For 7 crystals that contain hafnium, the table reports the shear modulus and transverse speed of sound. These are calculated values: UPET was used with PET-OMat-S throughout. The mean atomic mass in the table is not a result of the calculations. It follows directly from the chemical formula.

\begin{tabular}{lrrrr}
\hline
crystal & structure & shear modulus (GPa) & transverse speed of sound (km/s) & mean atomic mass (u) \\
\hline
ScZr2HfN & Cmc2\_1 & 57.3 & 2.796 & 83.98 \\
Hf2Ta3CN4 & Cm & 120.6 & 2.912 & 96.79 \\
HfTiCoSi2 & I-4m2 & 50.0 & 2.580 & 68.29 \\
HfNbGe2 & R-3m & 38.1 & 2.053 & 104.16 \\
HfTiC & Cmmm & 113.6 & 3.573 & 79.46 \\
Zr2Hf4TiIrSi8 & Pm & 77.2 & 3.012 & 85.07 \\
Hf2SiSnO8 & Imm2 & 97.6 & 3.580 & 52.65 \\
\hline
\end{tabular}

The highest transverse speed of sound in the table belongs to Hf2SiSnO8, at 3.580 km/s. The lowest belongs to HfNbGe2, at 2.053 km/s. Crystals with a higher shear modulus mostly have a higher transverse speed of sound as well, though not in every case. Compare Hf2Ta3CN4 with Hf2SiSnO8. Although Hf2Ta3CN4 has the higher shear modulus (120.6 GPa, against 97.6 GPa for Hf2SiSnO8), its transverse speed of sound of 2.912 km/s is lower than the 3.580 km/s of Hf2SiSnO8.

These results do not tell whether every crystal listed can actually be made. Some are known only from calculations.